**Ionisation energy and minimum direct gap of films that contain aluminium**

The table lists the ionisation energy and minimum direct gap of 15 films that contain aluminium, calculated with PBEsol in VASP 6.6.1.

| crystal | crystal structure | film | ionisation energy (eV) | minimum direct gap (eV) |
|---|---|---|---|---|
| SrCaAl4Si4(11-20) | – | 8 Å, Sr at the surface | 3.46 | 0.57 |
| AlIn3As2P2(010) | Cm | 8.3 Å | 5.20 | 1.30 |
| InAlN2(100) | Pna2_1 | 8.6 Å | 5.38 | 1.20 |
| Al2Ga2In2As3P3(10-10) | – | 7 Å, P at the surface | 5.32 | 1.15 |
| Al2GaAs3(100) | I-4m2 | 6.0 Å | 5.26 | 0.61 |
| Al2GaN3(010) | Imm2 | 14.1 Å | 5.64 | 2.53 |
| Al3Ga2As3P2(010) | Cm | 7.9 Å | 5.38 | 1.34 |
| AlN(110) | zinc blende | 9.3 Å | 5.73 | 2.91 |
| Al2BiAs(11-20) | R3m | 4.2 Å | 5.11 | 1.65 |
| Sc2AlN3(100) | Cmc2_1 | 5.3 Å | 2.90 | 0.85 |
| AlGaSbP(11-20) | R3m | 4.2 Å | 5.41 | 1.75 |
| Sc2Al5In3N10(11-20) | – | 8 Å, Sc at the surface | 4.34 | 1.70 |
| Al3InSb3As(11-20) | R3m | 8.7 Å | 4.69 | 0.59 |
| Sc2AlIn3N6(010) | C2/m | 9.6 Å | 4.01 | 0.40 |
| Al2GaAs2P(100) | Imm2 | 9.9 Å | 5.29 | 1.22 |

- Crystals with a larger minimum direct gap mostly also have a higher ionisation energy.
- This does not hold for Sc2Al5In3N10(11-20) and Al2Ga2In2As3P3(10-10): Sc2Al5In3N10(11-20) has the larger minimum direct gap of the two, 1.70 eV compared with 1.15 eV, while its ionisation energy of 4.34 eV is lower than the 5.32 eV of Al2Ga2In2As3P3(10-10).
- Al2BiAs(11-20) and InAlN2(100) form another exception. Although Al2BiAs(11-20) has a larger minimum direct gap than InAlN2(100) (1.65 eV and 1.20 eV), the ionisation energy of Al2BiAs(11-20) (5.11 eV) is lower than that of InAlN2(100) (5.38 eV).
- The minimum direct gap is largest for AlN(110) (2.91 eV) and smallest for Sc2AlIn3N6(010) (0.40 eV).